Data brief: elastic constant C13, elastic constant C33, volume per atom and minimum optical phonon frequency of crystals that contain caesium

Calculated values of elastic constant C13, elastic constant C33, volume per atom and minimum optical phonon frequency are given for 7 crystals that contain caesium. The calculations used PET-OMAD-S in UPET 0.3.1.

```
crystal	structure	C13 (GPa)	C33 (GPa)	volume per atom (Å³)	min. optical phonon at Γ (cm⁻¹)
Cs2GeSnI6	P4/m	7.0	43.4	42.324	-92.05
CsAu3IN	P3m1	6.2	10.7	31.735	28.02
Cs2Mg5Sn3	I4/mmm	15.5	26.0	30.690	-31.32
CsKMgS2	P-4m2	18.9	57.1	29.644	43.91
Cs2HgO2	I4/mmm	20.0	55.5	27.422	50.32
Cs2ScCuCl6	P-3m1	7.2	49.1	26.873	-32.73
CsO2	I4/mmm	8.6	70.7	22.125	126.54
```

Where the volume per atom is larger, the elastic constant C33 is mostly lower. For CsKMgS2 and Cs2ScCuCl6 the order is different: CsKMgS2 has the larger volume per atom (29.644 Å³ versus 26.873 Å³), while its elastic constant C33 (57.1 GPa) is higher than that of Cs2ScCuCl6 (49.1 GPa). Cs2GeSnI6 has the largest volume per atom (42.324 Å³), while CsO2 has the smallest volume per atom (22.125 Å³).

In the table of phonon frequencies, a negative value stands for an imaginary frequency. Any such value means the structure is unstable as given.